This table holds Poisson's ratio and formation energy of 17 crystals that contain tin, each computed with PBE using Quantum ESPRESSO.

| crystal | Poisson's ratio | formation energy (eV/atom) |
|---|---|---|
| NiCuSn (I4/mmm) | 0.338 | -0.094 |
| AuSn3 (Cu3Au type) | 0.446 | 0.037 |
| Sr3SnO (Pm-3m) | 0.182 | -1.512 |
| CsRbSnCl6 (F-43m) | 0.282 | -1.553 |
| LaSnPb2 (P4/mmm) | 0.309 | -0.485 |
| SnS (rock salt) | 0.262 | -0.419 |
| CsRbSnI6 (F-43m) | 0.300 | -1.035 |
| Mg4SiSnO8 (F-43m) | 0.278 | -2.456 |
| GeSnS2 (P4/mmm) | 0.238 | -0.272 |
| SnC7 (P-43m) | 0.203 | 1.319 |
| ScAuSn (half-Heusler) | 0.291 | -0.769 |
| PtSn3S8 (R-3m) | 0.230 | -0.385 |
| LaSn3 (Cu3Au type) | 0.285 | -0.570 |
| GeSnO3 (cubic perovskite) | 0.296 | -0.924 |
| BaSnO3 (cubic perovskite) | 0.230 | -2.118 |
| CsRbSnBr6 (F-43m) | 0.280 | -1.334 |
| TiSnPb2O6 (P4mm) | 0.313 | -1.837 |

No clear link between the formation energy and the Poisson's ratio is visible here. Of all entries, AuSn3 has the highest Poisson's ratio at 0.446, while Sr3SnO has the lowest at 0.182.